**Point defects in crystals that contain oxygen and their calculated maximum gap near the Fermi level, defect formation energy and outward shift of the neighbours**

Below, maximum gap near the Fermi level, defect formation energy and outward shift of the neighbours for 10 point defects in crystals that contain oxygen. All of it was calculated in VASP at the PBEsol level.

```
crystal       crystal structure                                                     defect  max. gap near the Fermi level (eV)  defect formation energy (eV)  mean outward shift of neighbours (Å)
SiGeN2O                      Cm                 O vacancy (next to 2 Si), cell of 29 atoms                                 3.5                          5.71                                -0.236
SiO2                         P1                  O vacancy (site 6 of 8), cell of 23 atoms                                 5.2                          1.02                                -0.179
MgZnAl2Ga2O8               Imm2  O vacancy (next to 2 Al, 1 Ga and 1 Mg), cell of 27 atoms                                 2.2                          6.12                                -0.055
AlGaIn2O6                    Cm        O vacancy (next to 2 Al and 1 In), cell of 29 atoms                                 1.3                          3.58                                -0.008
K3Ta2NbO9                P4/mmm                        Nb-on-Ta antisite, cell of 30 atoms                                 1.6                          0.61                                -0.002
Ba2SrP2O8                  R-3m                               Ba vacancy, cell of 25 atoms                                 5.2                          9.64                                 0.032
BaPbO3                     Imma                               Pb vacancy, cell of 29 atoms                                 0.5                          8.12                                 0.100
Mg4ZrTiO8                  C2/m                 Mg vacancy (4-fold site), cell of 27 atoms                                 2.4                          8.87                                 0.147
ScAlIn2O6                    R3                               Al vacancy, cell of 39 atoms                                 2.5                         13.01                                 0.213
Hf2SiSnO8                 I-4m2                 Hf vacancy (8-fold site), cell of 23 atoms                                 2.1                         18.03                                 0.276
```

The defect formation energy spans from the Nb-on-Ta antisite in K3Ta2NbO9, at 0.61 eV, to the Hf vacancy in Hf2SiSnO8, at 18.03 eV. A higher defect formation energy usually comes with a larger outward shift of the neighbours here, with some exceptions. Take the O vacancy in SiGeN2O and the Nb-on-Ta antisite in K3Ta2NbO9: the defect formation energy is higher for the O vacancy in SiGeN2O (5.71 eV against 0.61 eV), but the outward shift of the neighbours is smaller (-0.236 Å against -0.002 Å).

All defects here are neutral. Their energies are for atoms exchanged with the pure elements.